Quantum ESPRESSO was used with PBE to calculate band gaps. The calculations cover 9 crystals that contain nitrogen. The table below gives the results. Mean atomic masses are taken from the chemical formulas. They are not outputs of the calculations.

```
crystal,mean atomic mass (u),band gap (eV)
TiWN (P3m1),81.90,0.0
CdSnN2 (R3m),64.78,0.0
NaCuMoN2 (P-4m2),42.10,0.0
Y2ScBN4 (Pmm2),36.20,0.3
YAlN2 (C2/m),35.98,2.0
Sc6AlGaN8 (Pmm2),29.91,0.5
Al2BAsN4 (Pm),24.47,1.3
Al6GaBN8 (P-42m),22.16,3.3
Al3P3N8 (R-3m),20.42,0.6
```

The mean atomic mass and the band gap mostly move in opposite directions. Where the mean atomic mass is higher, the band gap is usually smaller. Compare YAlN2 with Al3P3N8. The mean atomic mass is 35.98 u for YAlN2 and 20.42 u for Al3P3N8, so it is higher for YAlN2. The band gap is 2.0 eV for YAlN2 and 0.6 eV for Al3P3N8, which is larger for YAlN2. Averaged over the 5 crystals that contain aluminium, the band gap is 1.5 eV. Averaged over the others, it is 0.1 eV. The band gaps here were calculated with PBE. Such band gaps are usually smaller than measured ones.